Crystals that contain silicon: effective hole mass and band gap

Each row of the table is one of 6 crystals that contain silicon. The columns give the effective hole mass and band gap. These are results of SCAN calculations in VASP. The structures used here come from an earlier relaxation with PBE.

```
crystal            hole mass (mₑ)  band gap (eV)
Si3Ge (Cm)                  0.276           0.54
Si4SnC5 (R3m)               0.573           0.69
Zr2HfSi3C6 (P31m)           0.429           1.17
Si4GeC5 (R3m)               0.490           1.53
SiGeSn2O8 (Cmm2)            1.557           1.72
Mg2SiSnN4 (I-4)             1.091           2.42
```

The largest band gap in the table belongs to Mg2SiSnN4, at 2.42 eV. The smallest belongs to Si3Ge, at 0.54 eV. Crystals with a larger band gap mostly have a larger effective hole mass as well. An exception is Zr2HfSi3C6. Its band gap of 1.17 eV is larger than the 0.69 eV of Si4SnC5. Its effective hole mass of 0.429 mₑ is smaller than the 0.573 mₑ of Si4SnC5.